**Distance to the site's neighbours and maximum gap near the Fermi level of point defects in crystals that contain selenium**

Using r2SCAN+D4 as implemented in VASP, we obtain the distance to the site's neighbours and maximum gap near the Fermi level of 7 point defects in crystals that contain selenium, shown in the table.

| crystal | crystal structure | defect | mean distance to neighbours (Å) | max. gap near the Fermi level (eV) |
|---|---|---|---|---|
| ZnCdSe2 | P3m1 | 25% Cl | 2.5946 | 0.7 |
| Ga4Te2SeS | P3m1 | Sb-doped, cell of 32 atoms | 2.6126 | 0.4 |
| Bi2Te2Se | P2/m | 12.5% I | 3.3571 | 0.7 |
| Mg3Se2S | P-3m1 | 8.33% Al | 2.6562 | 1.3 |
| Cd4Te3Se | Amm2 | 25% Ga | 2.7283 | 0.4 |
| Bi2Sb2Te5Se | – | 20% I, sheet | 3.2437 | 0.8 |
| BiSbTe2Se | R3m | 25% As | 2.9890 | 0.4 |

The largest distance to the site's neighbours belongs to Bi2Te2Se with 12.5% I, with 3.3571 Å. At the other end, the distance to the site's neighbours of ZnCdSe2 with 25% Cl is smallest, with 2.5946 Å. Across the table, the maximum gap near the Fermi level does not follow the distance to the site's neighbours in any clear way. For the 3 crystals that contain bismuth, we find a mean distance to the site's neighbours of 3.1966 Å. The remaining crystals average 2.6479 Å.